### Results for crystals that contain phosphorus: bulk modulus and maximum zone-centre phonon frequency without LO shift

The table lists bulk modulus and maximum zone-centre phonon frequency without LO shift for 11 crystals that contain phosphorus, calculated with PET-OMat-S in UPET 0.3.1.

| crystal | structure | bulk modulus (GPa) | max. phonon at Γ, no LO shift (cm⁻¹) |
|---|---|---|---|
| Al3Ga2Sb4P | R3m | 52 | 408.4 |
| Ga4SbAsP2 | Cm | 60 | 344.5 |
| Ca2AgAuP2 | P-6m2 | 68 | 257.6 |
| Al4As2PN | R3m | 82 | 670.6 |
| Al7As2P3N2 | Imm2 | 94 | 529.8 |
| ScTaSbP | P-6m2 | 108 | 375.1 |
| AlB4P5 | Cm | 127 | 741.2 |
| Co2Cu2AsP | P4mm | 156 | 409.2 |
| Zr2PC | P-3m1 | 161 | 498.0 |
| B2PN | P-4m2 | 225 | 904.6 |
| B6PN5 | R3 | 301 | 1091.7 |

Of all the entries, B6PN5 reaches the highest bulk modulus and Al3Ga2Sb4P the lowest, with 301 GPa and 52 GPa respectively. On the whole, maximum zone-centre phonon frequency without LO shift and bulk modulus rise together in this table: where the maximum zone-centre phonon frequency without LO shift is higher, the bulk modulus is mostly higher too. The tendency does not hold for Al4As2PN and Co2Cu2AsP. Although the maximum zone-centre phonon frequency without LO shift of Al4As2PN is higher (670.6 cm⁻¹ compared with 409.2 cm⁻¹), its bulk modulus of 82 GPa is lower than the 156 GPa of Co2Cu2AsP. With maximum zone-centre phonon frequencies without LO shift of 408.4 cm⁻¹ and 409.2 cm⁻¹, Al3Ga2Sb4P and Co2Cu2AsP are almost alike in this respect, but the bulk modulus is 52 GPa for Al3Ga2Sb4P and 156 GPa for Co2Cu2AsP.